Mean nearest-neighbour distance, longitudinal speed of sound and transverse speed of sound of elemental crystals

For 9 elemental crystals, the following table gives the mean nearest-neighbour distance, longitudinal speed of sound and transverse speed of sound as calculated with LDA in SIESTA.

| crystal | structure | mean nearest-neighbour distance (Å) | longitudinal speed of sound (km/s) | transverse speed of sound (km/s) |
|---|---|---|---|---|
| Ge | P6_3/mmc | 2.447 | 4.99 | 2.99 |
| Si | Cmcm | 2.336 | 8.13 | 4.61 |
| Mg | hcp | 3.117 | 6.27 | 3.53 |
| Te | C2/m | 3.155 | 3.33 | 1.26 |
| Si | diamond | 2.346 | 8.66 | 5.14 |
| Se | P3_121 | 2.508 | 3.86 | 2.24 |
| Si | P6_3/mmc | 2.345 | 8.63 | 5.09 |
| Re | fcc | 2.730 | 5.64 | 3.10 |
| C | diamond | 1.535 | 18.24 | 12.29 |

Here the transverse speed of sound and the longitudinal speed of sound put the crystals in the very same order, from first to last. The longitudinal speed of sound ranges from 3.33 km/s for Te up to 18.24 km/s for C.